Crystals of space group P1 that contain lead compared by band gap and formation energy

For 7 crystals of space group P1 that contain lead, the band gap and formation energy shown below come from calculations with PBEsol, run in VASP.

<table>
<tr><th>crystal</th><th>band gap (eV)</th><th>formation energy (eV/atom)</th></tr>
<tr><td>Al3GaPb2O8</td><td>3.79</td><td>-2.338</td></tr>
<tr><td>Ba2PbAs2O8</td><td>3.46</td><td>-2.041</td></tr>
<tr><td>Zn2CdHg2PbS6</td><td>0.68</td><td>-0.404</td></tr>
<tr><td>Ge2PbTe2Se</td><td>0.54</td><td>-0.205</td></tr>
<tr><td>Si4Ge6SnPb</td><td>0.00</td><td>0.101</td></tr>
<tr><td>Ge2SnPbSe2S2</td><td>0.00</td><td>-0.354</td></tr>
<tr><td>Si4Ge4SnPb3</td><td>0.00</td><td>0.203</td></tr>
</table>

Looking at formation energy alone, Si4Ge4SnPb3 leads with 0.203 eV/atom, and Al3GaPb2O8 trails with -2.338 eV/atom. Where the formation energy is higher, the band gap is mostly smaller. Ge2PbTe2Se and Ge2SnPbSe2S2 go against this tendency. Ge2PbTe2Se has the higher formation energy (-0.205 eV/atom against -0.354 eV/atom), yet its band gap is larger than that of Ge2SnPbSe2S2: 0.54 eV compared with 0.00 eV. On average, the formation energy comes to -0.064 eV/atom for the 4 crystals that contain germanium, and to -1.594 eV/atom for the rest.